Calculations with PBE+D3(BJ) in VASP supplied the minimum optical phonon frequency, lattice parameter a and maximum zone-centre phonon frequency without LO shift for the 7 crystals of space group Pmm2 that contain selenium listed here.

```
crystal,min. optical phonon at Γ (cm⁻¹),a (Å),"max. phonon at Γ, no LO shift (cm⁻¹)"
ZnCdTeSe,29.01,4.394,186.7
ZnPbTeSe,-80.69,4.282,203.9
AlAuTeSe,-90.53,4.049,283.3
W3MoTe2Se6,27.22,3.337,331.2
Al2Se2BrCl,64.57,3.530,384.9
ZnBeTeSe,41.63,3.932,417.0
W2SeS3,28.26,3.185,429.7
```

Among these crystals, ZnCdTeSe has the largest lattice parameter a, at 4.394 Å, and W2SeS3 the smallest, at 3.185 Å. Where the lattice parameter a is larger, the maximum zone-centre phonon frequency without LO shift is generally lower. The trend fails for ZnBeTeSe against W3MoTe2Se6: ZnBeTeSe leads in lattice parameter a (3.932 Å against 3.337 Å), but its maximum zone-centre phonon frequency without LO shift is higher (417.0 cm⁻¹ against 331.2 cm⁻¹). The 3 crystals that contain zinc have a mean lattice parameter a of 4.203 Å, the others one of 3.525 Å.

Negative numbers in this table of phonon frequencies represent imaginary frequencies. Their appearance tells us that the structure is not stable as it stands.